Calculated band gaps for 7 crystals that contain silicon. Method PBE, program CP2K 2026.2. Geometry from a prior relaxation with r2SCAN. The mean atomic mass needs no calculation and is given from the formula.

| crystal | structure | mean atomic mass (u) | band gap (eV) |
|---|---|---|---|
| Si3Ge3N8 | C2 | 29.59 | 3.0 |
| SiGe | P-6m2 | 50.36 | 0.4 |
| MgSiN2 | R-3m | 20.10 | 4.3 |
| ZrSi2GeO8 | P3 | 29.00 | 4.6 |
| Ta5Si3 | I4/mcm | 123.63 | 0.0 |
| YScSi2O7 | C2/c | 27.46 | 4.4 |
| SiGeO4 | Pmma | 27.45 | 4.1 |

Crystals with a larger band gap mostly have a lower mean atomic mass. Counterexample: band gap of ZrSi2GeO8 is larger than that of MgSiN2 (4.6 eV, 4.3 eV), yet the mean atomic mass of ZrSi2GeO8 is higher (29.00 u, 20.10 u). Range of band gap: from 0.0 eV for Ta5Si3 to 4.6 eV for ZrSi2GeO8.